This report covers 19 crystals of space group R3m. Their minimum direct gaps were obtained from PBEsol calculations carried out in VASP and are given in the following table. The mean atomic mass is included for reference. It is obtained from the formula and does not depend on the calculations.

```
crystal	minimum direct gap (eV)	mean atomic mass (u)
LiNO3	2.4	13.8
Al5B2N7	3.7	18.2
Al2CS	1.7	24.5
Si2GeN4	2.6	26.4
ZnSiO3	2.3	28.3
Li3AgPCl	2.1	32.5
Ga5B2N7	2.5	33.4
Al7InP8	2.0	34.5
MgAlGa3CdO8	2.5	35.8
Sc2SeC	0.7	45.2
KNbS3	1.4	45.6
SrGeS3	0.6	51.3
ZnSnO2	0.7	54.0
In4AsP3	0.2	78.4
AlGa3Sb4	0.2	90.4
BaSrIN	1.5	91.5
MgCd3Te4	0.9	109.0
CdTe	0.7	120.0
SnPb3Te2Se2	0.2	144.2
```

A distinction can be drawn between the 5 crystals that contain nitrogen, with a mean minimum direct gap of 2.5 eV, and the rest, with 1.2 eV. On the whole, mean atomic mass and minimum direct gap move in opposite directions across the table, although individual crystals depart from this. MgAlGa3CdO8 and Al2CS form an exception: the higher mean atomic mass belongs to MgAlGa3CdO8 (35.8 u, compared with 24.5 u), whereas its minimum direct gap (2.5 eV) is larger than that of Al2CS (1.7 eV).